### Band gap, effective hole mass and effective electron mass of crystals of four elements

The table gives band gap, effective hole mass and effective electron mass for 12 crystals of four elements, calculated with PBEsol in CP2K 2026.2. All calculations use structures relaxed with r2SCAN.

| crystal | band gap (eV) | hole mass (mₑ) | electron mass (mₑ) |
|---|---|---|---|
| Ga5AsP3N (Imm2) | 0.402 | 0.132 | 0.064 |
| AlAuSeS (I2_12_12_1) | 0.717 | 0.829 | 0.175 |
| KLaGeO4 (P4/nmm) | 1.394 | 1.689 | 0.354 |
| NaYSn2O6 (P4/mmm) | 1.535 | 2.040 | 0.215 |
| ZrSiPb2O6 (Amm2) | 2.119 | 0.427 | 0.275 |
| LaHfNO2 (I2_12_12_1) | 2.341 | 1.174 | 0.565 |
| HfSi2GeO8 (Immm) | 2.512 | 1.481 | 0.365 |
| Si2GeSnO8 (Imm2) | 2.516 | 1.361 | 0.295 |
| KHf2AsO6 (Amm2) | 3.245 | 1.820 | 1.113 |
| Ba3AlPO7 (P6_3mc) | 3.327 | 1.290 | 0.498 |
| KYZr2O6 (Amm2) | 3.562 | 1.593 | 1.114 |
| Mg2SiGeO6 (Cc) | 3.595 | 3.667 | 0.426 |

A larger effective electron mass tends to go with a larger band gap, though not without exceptions. The tendency fails for KHf2AsO6 and Mg2SiGeO6: effective electron mass 1.113 mₑ against 0.426 mₑ, band gap 3.245 eV against 3.595 eV. The crystal with the larger effective electron mass, KHf2AsO6, has the smaller band gap. The tendency likewise fails for KLaGeO4 against ZrSiPb2O6: a larger effective electron mass (0.354 mₑ against 0.275 mₑ) goes with a smaller band gap (1.394 eV against 2.119 eV).

The band gaps from PBEsol usually fall short of measured ones.